Using VASP with PBEsol, the effective hole mass, formation energy and effective electron mass were computed for 7 crystals of space group Pnma. The table below summarises the results.

| crystal | hole mass (mₑ) | formation energy (eV/atom) | electron mass (mₑ) |
|---|---|---|---|
| SrMgO2 | 0.99 | −2.75 | 0.4 |
| LiInTe | 0.31 | −0.56 | 0.2 |
| MgInBr3 | 0.81 | −1.28 | 0.5 |
| NaTaO3 | 1.92 | −2.73 | 1.4 |
| Mg2SiO4 | 2.10 | −2.93 | 0.4 |
| LaInSe3 | 0.35 | −1.23 | 0.3 |
| SrSi2 | 0.30 | −0.36 | 0.3 |

No crystal in the table exceeded SrSi2 in formation energy (−0.36 eV/atom), and none fell below Mg2SiO4 (−2.93 eV/atom). On the whole, where the formation energy was higher, the effective hole mass was smaller. One exception was NaTaO3, whose formation energy of −2.73 eV/atom was higher than the −2.75 eV/atom of SrMgO2, while its effective hole mass, 1.92 mₑ, was larger than that of SrMgO2, 0.99 mₑ.